The maximum atomic spin moment and gap between filled and empty levels of 9 point defects in crystals that contain sulfur are listed in the table below. All values were calculated with HSE06 in VASP 6.6.1. The geometries used here had been obtained beforehand by relaxation with PBE.

```
crystal,crystal structure,defect,max. spin moment of an atom (μB),gap between filled and empty levels (eV)
ZnS,wurtzite,12.5% Fe,3.5,2.953
PtS2,–,"Pt vacancy, sheet, cell of 35 atoms",0.4,0.471
AgBiP2S6,–,"Si-doped, sheet, cell of 30 atoms",0.1,0.389
Sn2Se3S,–,"Ga-doped, sheet, cell of 36 atoms",0.1,0.162
HfSeS,–,"Se vacancy, sheet, cell of 35 atoms",0.0,0.153
Lu2CdS4,spinel,"Lu vacancy, cell of 27 atoms",0.2,0.148
SnS2,Fd-3m,"In-doped, cell of 24 atoms",0.1,0.000
SiSeS,–,"Bi-doped, sheet, cell of 36 atoms",0.2,0.000
MnCr2S4,spinel,"Mn vacancy, cell of 27 atoms",4.4,0.000
```

When the crystals are compared by gap between filled and empty levels, no consistent pattern in the maximum atomic spin moment emerges.